The 10 crystals of space group R-3m in the table are listed with their Fermi velocity and density of states near the Fermi level. These were obtained from calculations with LDA in Elk. The structures used here are those relaxed with r2SCAN. The column of mean atomic mass is derived from the formula and is not a result of the calculations.

| crystal | mean atomic mass (u) | mean Fermi velocity (×10⁵ m/s) | DOS within 0.2 eV of the Fermi level (states/eV per atom) |
|---|---|---|---|
| Ag | 107.9 | 12.86 | 0.28 |
| CuAg | 85.7 | 12.11 | 0.29 |
| ZrHfN2 | 74.4 | 8.34 | 0.32 |
| GaInAs2 | 83.6 | 8.01 | 0.55 |
| GaInP2 | 61.6 | 7.20 | 0.55 |
| NaTaP2 | 66.5 | 5.29 | 0.33 |
| NaTaAs2 | 88.4 | 5.05 | 0.37 |
| TiMo | 71.9 | 4.09 | 1.28 |
| CdGeN2 | 53.3 | 2.58 | 0.18 |
| CdSiN2 | 42.1 | 2.40 | 0.20 |

In most cases, a crystal whose mean atomic mass is higher also has a higher Fermi velocity. Compare NaTaAs2 with ZrHfN2: the mean atomic mass is 88.4 u and 74.4 u, so NaTaAs2 has the higher mean atomic mass. The Fermi velocity of NaTaAs2 (5.05 ×10⁵ m/s) is nevertheless lower than that of ZrHfN2 (8.34 ×10⁵ m/s). Of the crystals in the table, 3 contain nitrogen. Their mean Fermi velocity is 4.44 ×10⁵ m/s, against 7.80 ×10⁵ m/s for the remaining ones.